**Crystals that contain palladium and their computed minimum optical phonon frequency, formation energy, maximum zone-centre phonon frequency without LO shift and Fermi velocity**

The table lists minimum optical phonon frequency, formation energy, maximum zone-centre phonon frequency without LO shift and Fermi velocity for 6 crystals that contain palladium. All values were calculated with PBE in VASP 6.6.1.

| crystal | min. optical phonon at Γ (cm⁻¹) | formation energy (eV/atom) | max. phonon at Γ, no LO shift (cm⁻¹) | mean Fermi velocity (×10⁵ m/s) |
|---|---|---|---|---|
| LiAl2Pd (Heusler) | 189 | -0.63 | 419.2 | 10.716 |
| HgPd (P4/mmm) | 110 | -0.15 | 147.5 | 9.360 |
| Pd2Si (antifluorite) | 181 | -0.61 | 305.6 | 5.552 |
| LiPd3 (Cu3Au type) | 134 | -0.27 | 340.0 | 3.084 |
| HgPd2Pt (C2/m) | 78 | -0.03 | 189.0 | 3.055 |
| AuPd3 (Cu3Au type) | 117 | -0.05 | 191.4 | 2.844 |

The highest formation energy belongs to HgPd2Pt. The lowest belongs to LiAl2Pd. Sorting by the formation energy roughly sorts the crystals by the minimum optical phonon frequency in reverse. The tendency does not hold for AuPd3 and HgPd. AuPd3 has a higher formation energy (-0.05 eV/atom vs. -0.15 eV/atom). Its minimum optical phonon frequency is nonetheless higher (117 cm⁻¹ vs. 110 cm⁻¹).